We ran PBEsol+DMFT calculations in w2dynamics 1.1.5 on the bands of Quantum ESPRESSO 7.5 for 20 crystals that contain tin. The table shows the resulting maximum instantaneous d-shell moment and maximum lasting d-shell moment. All crystal structures had been relaxed with r2SCAN before these calculations. The DMFT results are for the paramagnetic state at 600 K.

<table>
<tr><th>crystal</th><th>structure</th><th>max. instantaneous moment of a d shell (μB)</th><th>max. lasting moment of a d shell (μB)</th></tr>
<tr><td>MnPd2Sn</td><td>Heusler</td><td>4.0</td><td>3.949</td></tr>
<tr><td>MnPt2Sn</td><td>Heusler</td><td>4.0</td><td>3.922</td></tr>
<tr><td>MnNi6Sn</td><td>P4/mmm</td><td>3.7</td><td>3.478</td></tr>
<tr><td>Fe2RuSn</td><td>F-43m</td><td>2.8</td><td>2.636</td></tr>
<tr><td>CoNi6Sn</td><td>P4/mmm</td><td>1.8</td><td>1.498</td></tr>
<tr><td>CoRu5Sn6</td><td>C2/m</td><td>1.7</td><td>1.290</td></tr>
<tr><td>VSnO4</td><td>Cmmm</td><td>1.5</td><td>1.008</td></tr>
<tr><td>V6AlSn</td><td>Pm-3</td><td>1.9</td><td>0.443</td></tr>
<tr><td>Ni6PtSn</td><td>P4/mmm</td><td>1.1</td><td>0.361</td></tr>
<tr><td>ZrNi4Sn</td><td>F-43m</td><td>1.0</td><td>0.111</td></tr>
<tr><td>SrCaNi8Sn4</td><td>I422</td><td>1.0</td><td>0.074</td></tr>
<tr><td>Ni3Cu3Sn2</td><td>Pm</td><td>1.0</td><td>0.067</td></tr>
<tr><td>Mg2TiSnO6</td><td>R3</td><td>1.2</td><td>0.049</td></tr>
<tr><td>NiSn</td><td>NiAs type</td><td>1.0</td><td>0.043</td></tr>
<tr><td>TiZn2SnO6</td><td>R3</td><td>1.2</td><td>0.027</td></tr>
<tr><td>Pd3Sn</td><td>I4/mmm</td><td>0.7</td><td>0.017</td></tr>
<tr><td>Pd3Sn</td><td>Fm-3m</td><td>0.7</td><td>0.012</td></tr>
<tr><td>CuPd2Sn</td><td>Heusler</td><td>0.7</td><td>0.000</td></tr>
<tr><td>TiPdSn</td><td>half-Heusler</td><td>1.6</td><td>0.000</td></tr>
<tr><td>TiSnS4</td><td>I-4</td><td>1.5</td><td>0.000</td></tr>
</table>

Of the crystals, 3 contain manganese. Their mean maximum instantaneous d-shell moment is 3.9 μB, against 1.3 μB for the others. In most cases, the crystal with the larger maximum instantaneous d-shell moment also has the larger maximum lasting d-shell moment. TiPdSn is an exception. Its maximum instantaneous d-shell moment is larger than that of ZrNi4Sn (1.6 μB against 1.0 μB), but its maximum lasting d-shell moment is smaller (0.000 μB against 0.111 μB). The same holds for TiSnS4 and SrCaNi8Sn4. TiSnS4 has a larger maximum instantaneous d-shell moment than SrCaNi8Sn4 (1.5 μB and 1.0 μB). Its maximum lasting d-shell moment, however, is smaller (0.000 μB and 0.074 μB).